# Volume per atom and density of crystals that contain oxygen

The table below collects the volume per atom and density for 17 crystals that contain oxygen, computed with PBEsol in VASP 6.6.1. Mean atomic mass is different: there is no calculation behind it, just the chemical formula.

```
crystal,structure,volume per atom (Å³),mean atomic mass (u),density (g/cm³)
Li2MgMn3O8,R-3m,9.73,23.64,4.03
Cd2SnO4,Pbam,12.74,58.22,7.59
Cu7AgO4,P2/m,13.13,51.39,6.50
CaCu2O2,I4_1/amd,12.87,39.83,5.14
Co3SnO4,P3m1,12.45,44.94,5.99
RuBiO3,cubic perovskite,12.11,71.61,9.82
CsCaHfNbO6,F-43m,13.61,54.04,6.60
TiAlBi2O6,I4mm,12.32,58.88,7.93
NaHfTiBiO6,F-43m,12.41,55.43,7.42
MgMnO3,cubic perovskite,9.87,25.45,4.28
Al2GeO5,Pnma,11.05,25.82,3.88
KScTi2O6,Pmm2,12.30,27.58,3.72
Ca2GeO4,P2_1/c,14.17,30.97,3.63
CrW2CO2,Amm2,10.14,77.28,12.65
Ga3In3WO12,R3,11.35,48.92,7.16
SrZr2PbO6,Fm-3m,14.18,57.33,6.72
Pd2PbO3,Cmmm,14.56,78.01,8.90
```

Of all the crystals here, CrW2CO2 gives the highest density, 12.65 g/cm³, and Ca2GeO4 the lowest density, 3.63 g/cm³. As a rough rule in this table, a higher mean atomic mass goes along with a higher density, with some exceptions.

Take Ca2GeO4 and Li2MgMn3O8, though. The mean atomic mass of Ca2GeO4 is higher, 30.97 u to 23.64 u, but its density, at 3.63 g/cm³, is lower than the 4.03 g/cm³ of Li2MgMn3O8. Look at the volumes per atom, 14.17 Å³ for Ca2GeO4 and 9.73 Å³ for Li2MgMn3O8. Density is mean atomic mass over that volume, so the extra room in Ca2GeO4 outweighs its heavier atoms and makes it the less dense crystal. If you put CsCaHfNbO6 next to Ga3In3WO12, you see the tendency fail again. The mean atomic mass of CsCaHfNbO6 is higher (54.04 u against 48.92 u), but its density (6.60 g/cm³) is lower than that of Ga3In3WO12 (7.16 g/cm³). The heavier atoms of CsCaHfNbO6 would push its density up, but they take up more room, 13.61 Å³ per atom against 11.35 Å³ for Ga3In3WO12. Density is mean atomic mass over volume per atom, so CsCaHfNbO6 ends up less dense.